Band gap, lattice parameter c and maximum zone-centre phonon frequency without LO shift of crystals of space group I4/mcm

For 8 crystals of space group I4/mcm I calculated the band gap, lattice parameter c and maximum zone-centre phonon frequency without LO shift with r2SCAN, running the calculations in GPAW. The table lists the results.

```
crystal  band gap (eV)  c (Å)  max. phonon at Γ, no LO shift (cm⁻¹)
NaGaS2             3.0   6.13                                407.96
NaGaSe2            2.1   6.39                                289.56
NaGaTe2            0.6   6.84                                233.53
InTlSe2            1.0   6.89                                233.42
KCuH3              0.0   6.94                               1584.75
LiInTe2            0.9   7.15                                195.19
NaInTe2            1.0   7.23                                192.08
InTlTe2            0.9   7.26                                187.09
```

The maximum zone-centre phonon frequency without LO shift is highest for KCuH3, at 1584.75 cm⁻¹, and lowest for InTlTe2, at 187.09 cm⁻¹. The maximum zone-centre phonon frequency without LO shift and the lattice parameter c tend to run against each other: where the maximum zone-centre phonon frequency without LO shift is higher, the lattice parameter c is mostly smaller.

This does not hold for KCuH3 and NaGaSe2: KCuH3 has the higher maximum zone-centre phonon frequency without LO shift of the two, 1584.75 cm⁻¹ against 289.56 cm⁻¹, and still the larger lattice parameter c, 6.94 Å against 6.39 Å. Of the crystals in the table, 4 contain indium. Their mean maximum zone-centre phonon frequency without LO shift is 201.94 cm⁻¹, while the others average 628.95 cm⁻¹.